### Calculated volume per atom, net spin moment per atom outside the frozen 4f shells and formation energy of crystals of four elements

This table gives calculated values, not measured ones: the volume per atom, net spin moment per atom outside the frozen 4f shells and formation energy of 9 crystals of four elements, obtained with PBE+U in VASP 6.6.1.

```
crystal      structure  volume per atom (Å³)  net moment per atom, without frozen 4f (μB)  formation energy (eV/atom)
GdErV2Mn2         C2/m                  18.2                                         1.07                        0.15
SmEu2Mg4Al7       Immm                  22.9                                         0.00                       −0.21
Eu2HoRh2Ge3       Cmcm                  22.4                                         1.77                       −0.73
Gd2TmPd4Ge4       Immm                  19.2                                         1.31                       −0.85
SmEuCuS3          Pnma                  22.6                                         1.17                       −1.92
BaDyFe4O7         P2_1                  14.4                                         0.08                       −2.27
SrPr2Ni2O7        Cmcm                  12.6                                         0.17                       −2.54
CaNdCrO4          C2/m                  13.0                                         0.00                       −3.16
PrEu4B3O10          Cm                  14.8                                         1.56                       −3.28
```

The volume per atom ranges from 12.6 Å³ for SrPr2Ni2O7 to 22.9 Å³ for SmEu2Mg4Al7. The table shows a tendency for the formation energy to increase along with the volume per atom. The tendency does not hold between SmEuCuS3 and GdErV2Mn2: the volume per atom is 22.6 Å³ for SmEuCuS3 and 18.2 Å³ for GdErV2Mn2, but the formation energy is −1.92 eV/atom for SmEuCuS3 and 0.15 eV/atom for GdErV2Mn2, so SmEuCuS3 has the lower formation energy. For SmEu2Mg4Al7 and SmEuCuS3, the formation energy differs clearly (−0.21 eV/atom and −1.92 eV/atom), although the volume per atom is nearly the same (22.9 Å³ and 22.6 Å³). The 4 crystals that contain oxygen have a mean volume per atom of 13.7 Å³, the others a mean of 21.1 Å³.